Crystals of three elements and their computed mean nearest-neighbour distance and magnetocrystalline anisotropy per volume

Here we gather the calculated mean nearest-neighbour distance and magnetocrystalline anisotropy per volume of 8 crystals of three elements. Every value was obtained with PBEsol using VASP 6.6.1.

| crystal | structure | mean nearest-neighbour distance (Å) | magnetic anisotropy per volume, positive for an easy axis (MJ/m³) |
|---|---|---|---|
| CsMnSb | P4/nmm | 3.036 | 0.8 |
| KMnSb | P4/nmm | 2.957 | 0.9 |
| Mn3FeIr12 | Im-3m | 2.665 | 0.0 |
| Ta3NbFe12 | Im-3m | 2.562 | 0.0 |
| Fe3Co4Ni | P-6m2 | 2.458 | -2.8 |
| MnCo2Ge | Heusler | 2.448 | 0.0 |
| MnFe3Co2 | P-3m1 | 2.418 | -0.2 |
| BaMnF6 | R-3m | 1.933 | -0.1 |

A general trend links the two properties, in that a larger mean nearest-neighbour distance usually comes with a higher magnetocrystalline anisotropy per volume. Compare Fe3Co4Ni with BaMnF6: Fe3Co4Ni has the larger mean nearest-neighbour distance, 2.458 Å against 1.933 Å, while its magnetocrystalline anisotropy per volume of -2.8 MJ/m³ is lower than the -0.1 MJ/m³ of BaMnF6.